## Debye temperature, elastic constant C44 and elastic constant C12 of crystals of space group R-3m that contain nitrogen

Calculated values (PET-OMAD-S, UPET) of the Debye temperature, elastic constant C44 and elastic constant C12 for 14 crystals of space group R-3m that contain nitrogen follow.

| crystal | elastic Debye temperature (K) | C44 (GPa) | C12 (GPa) |
|---|---|---|---|
| MoSiN2 | 897.8 | 213 | 178.3 |
| Ti3V2N5 | 808.3 | 194 | 158.2 |
| Sc4InN5 | 723.6 | 110 | 106.0 |
| TiMoN2 | 624.3 | 183 | 200.9 |
| Y2ScInN4 | 564.9 | 88 | 100.0 |
| Hf3Nb2CN4 | 531.1 | 187 | 142.6 |
| Hf3NbN4 | 514.4 | 203 | 131.9 |
| Hf5CN4 | 502.1 | 198 | 137.7 |
| GaInN2 | 498.7 | 96 | 162.4 |
| NaTaN2 | 488.7 | 51 | 92.5 |
| Sr2HN | 411.5 | 52 | 25.7 |
| Pb2HN | 264.4 | 51 | 24.9 |
| Pb2NCl | 191.1 | 31 | 36.5 |
| KN3 | 185.5 | 1 | 7.7 |

The tendency is clear but not strict: a higher elastic constant C44 usually means a higher Debye temperature. The tendency fails for Hf3NbN4 and Sc4InN5. Although Hf3NbN4 has the higher elastic constant C44 (203 GPa against 110 GPa), its Debye temperature is lower (514.4 K against 723.6 K). Debye temperature ranges from 185.5 K for KN3 to 897.8 K for MoSiN2.